**Calculated substitution energy, change in volume per atom and distance to the site's neighbours of tantalum-doped crystals**

Below are 13 tantalum-doped crystals. For each one, SevenNet calculations at the SevenNet-0 level give the substitution energy, change in volume per atom and distance to the site's neighbours shown.

| crystal | crystal structure | defect | substitution energy (eV) | change in volume (%) | mean distance to neighbours (Å) |
|---|---|---|---|---|---|
| GeSnO4 | P-42_1m | Ta-doped, cell of 24 atoms | -3.20 | 0.9 | 2.02 |
| W3MoSi8 | Cmmm | Ta-doped, cell of 36 atoms | 0.00 | 0.6 | 2.66 |
| SnO2 | Pa-3 | Ta-doped, cell of 24 atoms | -3.50 | 0.4 | 2.03 |
| Ba2ZrTiO6 | Amm2 | Ta-doped, cell of 40 atoms | 0.29 | 0.1 | 1.97 |
| Nb3Si | Pm-3n | Ta-doped, cell of 32 atoms | 0.00 | 0.0 | 2.98 |
| Nb2Cr2CN | P4mm | Ta-doped, cell of 24 atoms | -0.22 | -0.1 | 2.20 |
| Hf4WC5 | R-3m | Ta-doped, cell of 30 atoms | 0.58 | -0.5 | 2.26 |
| HfAl2 | P6_3/mmc | Ta-doped, cell of 36 atoms | 0.54 | -0.8 | 3.09 |
| Zr2TiN3 | P-3m1 | Ta-doped, cell of 24 atoms | 1.18 | -1.2 | 2.23 |
| SiSnC2 | P3m1 | Ta-doped, cell of 36 atoms | -2.49 | -1.3 | 2.05 |
| AuSn | NiAs type | Ta-doped, cell of 32 atoms | 1.69 | -1.3 | 2.74 |
| Zr3CN2 | P-3m1 | Ta-doped, cell of 24 atoms | 0.86 | -1.3 | 2.29 |
| TiSiO4 | C2 | Ta-doped, cell of 36 atoms | 1.15 | -1.7 | 1.86 |

Ta-doped AuSn has the highest substitution energy in the table, 1.69 eV, and Ta-doped SnO2 has the lowest, -3.50 eV. Sort the table by substitution energy, and the change in volume per atom mostly decreases along it. Ta-doped Ba2ZrTiO6 does not fit this tendency: its substitution energy is higher than that of Ta-doped SiSnC2 (0.29 eV against -2.49 eV), yet its change in volume per atom is larger, 0.1 % against -1.3 %. The 4 crystals that contain tin have a mean substitution energy of -1.88 eV. The others average 0.49 eV.

All defects are neutral, and their energies refer to atoms exchanged with the pure elements.